Using the unnamed code and r2SCAN, the substitution energy and density of states near the Fermi level were calculated for 10 nickel-doped crystals. The results are tabulated below.

```
crystal	crystal structure	defect	substitution energy (eV)	DOS within 0.4 eV of the Fermi level (states/eV per atom)
TiCo2	cubic Laves	Ni-doped, cell of 24 atoms	-0.249	1.3
Al3Cu2	P-3m1	Ni-doped, cell of 30 atoms	-1.382	0.2
Cu3Au	Cu3Au type	Ni-doped, cell of 32 atoms	0.167	0.3
NbN	WC type	Ni-doped, cell of 36 atoms	3.726	0.2
AlCu	C2/m	Ni-doped, cell of 30 atoms	-0.872	0.2
AlPt3	I4/mcm	Ni-doped, cell of 32 atoms	0.466	0.5
BaSrSi4	P-3m1	Ni-doped, cell of 24 atoms	-0.810	0.3
InPd3	I4/mmm	Ni-doped, cell of 32 atoms	0.702	0.5
CoSi2	fluorite	Ni-doped, cell of 48 atoms	1.333	0.4
MnGaCo2	Heusler	Ni-doped, cell of 32 atoms	-0.605	0.7
```

Within this table, knowing the substitution energy of a crystal gives little indication of its density of states near the Fermi level. A mean density of states near the Fermi level of 0.8 states/eV per atom is found for the 3 crystals that contain cobalt, against 0.3 states/eV per atom for all other entries.

Only neutral defects are treated, and the energies assume that atoms are exchanged with the pure elements.